The values in the following table, the density of states near the Fermi level and layer spacing of 6 sheets that contain antimony, were obtained from LDA calculations in CP2K.

```json
[
  {"crystal": "SbP2", "form": "2 layers", "DOS within 0.2 eV of the Fermi level (states/eV per atom)": 0.21, "layer spacing (Å)": 3.72},
  {"crystal": "Ni2SbTe2", "form": "3 layers", "DOS within 0.2 eV of the Fermi level (states/eV per atom)": 0.50, "layer spacing (Å)": 7.73},
  {"crystal": "GaSb", "form": "parallel, Sb over Ga", "DOS within 0.2 eV of the Fermi level (states/eV per atom)": 0.40, "layer spacing (Å)": 9.10},
  {"crystal": "GaSb3Te2Se4", "form": "2 layers", "DOS within 0.2 eV of the Fermi level (states/eV per atom)": 0.10, "layer spacing (Å)": 9.34},
  {"crystal": "GeSb2S4", "form": "parallel, S over Sb", "DOS within 0.2 eV of the Fermi level (states/eV per atom)": 0.09, "layer spacing (Å)": 12.48},
  {"crystal": "GeSb2Se4", "form": "parallel, Se over a deeper Se", "DOS within 0.2 eV of the Fermi level (states/eV per atom)": 0.10, "layer spacing (Å)": 12.68}
]
```

At 0.50 states/eV per atom, the density of states near the Fermi level of Ni2SbTe2 is the highest in the table. At the other end stands GeSb2S4, whose density of states near the Fermi level of 0.09 states/eV per atom is the lowest. The density of states near the Fermi level and the layer spacing largely run against each other: a higher density of states near the Fermi level usually comes with a smaller layer spacing. One exception is Ni2SbTe2, which has a higher density of states near the Fermi level than SbP2 (0.50 states/eV per atom against 0.21 states/eV per atom) but a larger layer spacing (7.73 Å against 3.72 Å).